### Computed mean nearest-neighbour distance and density for crystals that contain germanium

For 14 crystals that contain germanium, the table gives the mean nearest-neighbour distance and density as PET-OMat-S calculations in UPET 0.3.1 yield them. We derive the mean atomic mass from the formula rather than from the calculations.

\begin{tabular}{lrrr}
\hline
crystal & mean nearest-neighbour distance (Å) & mean atomic mass (u) & density (g/cm³) \\
\hline
Co4SiGe3 (Pm) & 2.33 & 60.21 & 7.75 \\
Fe3Ge2 (P-6m2) & 2.39 & 62.56 & 7.59 \\
CeNi2SiGe (I4mm) & 2.49 & 71.64 & 7.40 \\
Ti3WSi2Ge2 (Pm) & 2.64 & 66.11 & 7.07 \\
Ge2SnPb2C (I-4m2) & 2.54 & 115.06 & 6.99 \\
CaPd2Ge2 (I4/mmm) & 2.69 & 79.64 & 6.84 \\
TiMoSi3Ge (C2) & 2.53 & 50.12 & 5.83 \\
BeCu2GeTe4 (I-4) & 2.52 & 89.89 & 5.71 \\
Ti2Ge (P-62m) & 2.62 & 56.12 & 5.68 \\
TiGe3C4 (P3m1) & 2.00 & 39.23 & 5.20 \\
Ge11C (P3m1) & 2.37 & 67.58 & 5.11 \\
NaLiGe4N6 (Cm) & 1.90 & 33.71 & 4.65 \\
Na2CoGeO4 (P-3m1) & 2.03 & 30.19 & 3.90 \\
Si11GeC2 (R3m) & 2.17 & 28.97 & 2.74 \\
\hline
\end{tabular}

A higher mean atomic mass usually goes with a larger mean nearest-neighbour distance, although the trend is not strict. Compare CeNi2SiGe with Ti2Ge: the mean atomic mass of CeNi2SiGe, 71.64 u, exceeds that of Ti2Ge, 56.12 u, yet the mean nearest-neighbour distance of CeNi2SiGe, 2.49 Å, is smaller than the 2.62 Å of Ti2Ge. We also find the reverse behaviour for BeCu2GeTe4 and Ti3WSi2Ge2: the mean atomic mass of BeCu2GeTe4 (89.89 u) is higher than that of Ti3WSi2Ge2 (66.11 u), but the mean nearest-neighbour distance of BeCu2GeTe4 (2.52 Å) is smaller than that of Ti3WSi2Ge2 (2.64 Å). The mean nearest-neighbour distance ranges from 1.90 Å for NaLiGe4N6 to 2.69 Å for CaPd2Ge2.